## Volume per atom and density of crystals of space group I4/mmm that contain chlorine: calculated values

Calculations with PBE in the unnamed code provided the volume per atom and density of the 8 crystals of space group I4/mmm that contain chlorine collected in the following table. The mean atomic mass follows from the formula of each compound and is included for reference, not as a calculated result.

```
crystal   volume per atom (Å³)  density (g/cm³)  mean atomic mass (u)
Pd2Cl                     18.4            7.463                  82.8
AgCl                      22.0            5.400                  71.7
Ti2CCl2                   16.3            3.638                  35.7
RbLa2Cl2                  40.3            3.576                  86.8
Sr2Cl                     37.8            3.087                  70.2
SrCl2                     29.1            3.020                  52.8
Al2SiCl2                  19.9            2.553                  30.6
Mg2Cl                     23.8            1.959                  28.0
```

The table shows a tendency for the mean atomic mass to increase along with the density, such that crystals with a higher density mostly have a higher mean atomic mass. AgCl and RbLa2Cl2 do not follow the tendency. The density is 5.400 g/cm³ for AgCl and 3.576 g/cm³ for RbLa2Cl2, so higher for AgCl, while the mean atomic mass of AgCl (71.7 u) is lower than that of RbLa2Cl2 (86.8 u). That RbLa2Cl2 is less dense than AgCl while having the heavier atoms is explained by the space they occupy: 40.3 Å³ per atom in RbLa2Cl2 and 22.0 Å³ in AgCl. Density depends only on mean atomic mass and volume per atom, and here the volume prevails. Another exception concerns Ti2CCl2, whose density of 3.638 g/cm³ is higher than the 3.087 g/cm³ of Sr2Cl, while its mean atomic mass of 35.7 u is nonetheless lower than the 70.2 u of Sr2Cl. Sr2Cl has heavier atoms than Ti2CCl2 and is nevertheless less dense. The explanation lies in the volume per atom, which is 37.8 Å³ for Sr2Cl and 16.3 Å³ for Ti2CCl2, since density is the ratio of mean atomic mass to volume per atom. Although the density of Ti2CCl2 (3.638 g/cm³) is close to that of RbLa2Cl2 (3.576 g/cm³), the two crystals differ markedly in mean atomic mass: 35.7 u against 86.8 u. Among the crystals in the table, Pd2Cl has the highest density, at 7.463 g/cm³, and Mg2Cl has the lowest density, at 1.959 g/cm³.

With PBE, computed volumes tend to exceed the measured ones slightly, which makes the densities slightly too low.